# Worked example: mean nearest-neighbour distance and density of crystals of space group C2/c

All the values in the table below come from calculations, not measurements: PET-OMat-S+D3(BJ) in UPET was used to work out the mean nearest-neighbour distance and density of 7 crystals of space group C2/c.

```
crystal    mean nearest-neighbour distance (Å)  density (g/cm³)
CCl4                                      1.78            1.997
CF4                                       1.34            2.117
CBr4                                      1.96            3.676
NaGaSi2O6                                 1.73            3.829
CI4                                       2.19            4.707
HfTiS4                                    2.45            4.929
CaSn2O5                                   2.02            5.243
```

- Broadly speaking, where the density is higher, the mean nearest-neighbour distance is larger as well.
- Not every pair follows this. The mean nearest-neighbour distance of CF4 (1.34 Å) is smaller than that of CCl4 (1.78 Å), even though CF4 has a higher density, 2.117 g/cm³ against 1.997 g/cm³.
- Of the crystals in the table, HfTiS4 has the largest mean nearest-neighbour distance, at 2.45 Å, and CF4 has the smallest, at 1.34 Å.